This table gathers calculated values of the c-axis product of resistivity and mean free path, Fermi velocity, mean nearest-neighbour distance and c-axis Drude plasma energy for 13 crystals of two elements. All of them come from PBE+D3(BJ) calculations run in GPAW 26.7.0.

| crystal | structure | c-axis product of resistivity and mean free path (×10⁻¹⁶ Ω m²) | mean Fermi velocity (×10⁵ m/s) | mean nearest-neighbour distance (Å) | c-axis Drude plasma energy (eV) |
|---|---|---|---|---|---|
| NbTe2 | R3m | 152.91 | 2.5 | 2.7789 | 0.843 |
| NbSe2 | R3m | 60.36 | 2.6 | 2.5901 | 2.115 |
| TaTe2 | R3m | 84.94 | 2.7 | 2.7831 | 1.161 |
| NiS | P4/nmm | 25.67 | 3.4 | 2.2041 | 2.399 |
| LaI2 | I4/mmm | 335.54 | 4.4 | 3.3444 | 0.782 |
| NbSe2 | R-3m | 37.14 | 4.8 | 2.5938 | 2.334 |
| NbS2 | CdI2 type | 25.44 | 4.8 | 2.4668 | 2.981 |
| TaTe2 | R-3m | 35.58 | 5.1 | 2.7851 | 2.523 |
| HfTe2 | CdI2 type | 78.16 | 5.2 | 2.8690 | 1.915 |
| BiI2 | I4/mmm | 48.22 | 5.3 | 3.3603 | 2.249 |
| ZrTe2 | CdI2 type | 61.55 | 5.3 | 2.8811 | 2.213 |
| TaSe2 | CdI2 type | 27.90 | 5.7 | 2.5952 | 3.051 |
| IrTe2 | CdI2 type | 17.72 | 6.1 | 2.6500 | 4.347 |

In general, a larger c-axis product of resistivity and mean free path goes along with a lower c-axis Drude plasma energy in these crystals, with some exceptions. A counterexample appears with TaTe2 (R-3m) and NiS: with 35.58 ×10⁻¹⁶ Ω m² against 25.67 ×10⁻¹⁶ Ω m², TaTe2 (R-3m) has the larger c-axis product of resistivity and mean free path, and still its c-axis Drude plasma energy is higher, at 2.523 eV compared with 2.399 eV. Among all entries, LaI2 shows the largest c-axis product of resistivity and mean free path and IrTe2 the smallest c-axis product of resistivity and mean free path, with values of 335.54 ×10⁻¹⁶ Ω m² and 17.72 ×10⁻¹⁶ Ω m² respectively.